## Crystals of space group P3m1: formation energies

We calculated the formation energies of 11 crystals of space group P3m1 with PBEsol in Quantum ESPRESSO 7.5, and the results are listed below. The mean atomic mass is not a result of the calculations. It follows directly from the formula.

| crystal | mean atomic mass (u) | formation energy (eV/atom) |
|---|---|---|
| Si4Sn5Pb7 | 135 | 0.34 |
| Al3In3Sb4N2 | 78 | 0.14 |
| In6AsP2N3 | 72 | 0.06 |
| Ga5SbAs6 | 77 | -0.16 |
| Al4In2As5P | 62 | -0.18 |
| Ni6Pt2Si3Ge | 75 | -0.48 |
| Zn4TeSeS2 | 67 | -0.62 |
| Pd5Pt3Si4 | 102 | -0.65 |
| Al6AsP2N3 | 28 | -0.66 |
| ScAlAsN | 40 | -1.05 |
| BaZrS3 | 65 | -1.67 |

Looking down the formation energy column, the largest value belongs to Si4Sn5Pb7 (0.34 eV/atom) and the smallest to BaZrS3 (-1.67 eV/atom). A higher formation energy mostly goes with a higher mean atomic mass here, although the trend is not strict.

In6AsP2N3 goes against this: its formation energy is higher than that of Pd5Pt3Si4 (0.06 eV/atom against -0.65 eV/atom), yet its mean atomic mass is lower (72 u against 102 u). With formation energy values of -0.65 eV/atom and -0.66 eV/atom, Pd5Pt3Si4 and Al6AsP2N3 are hard to tell apart, but their mean atomic mass of 102 u and 28 u sets them clearly apart.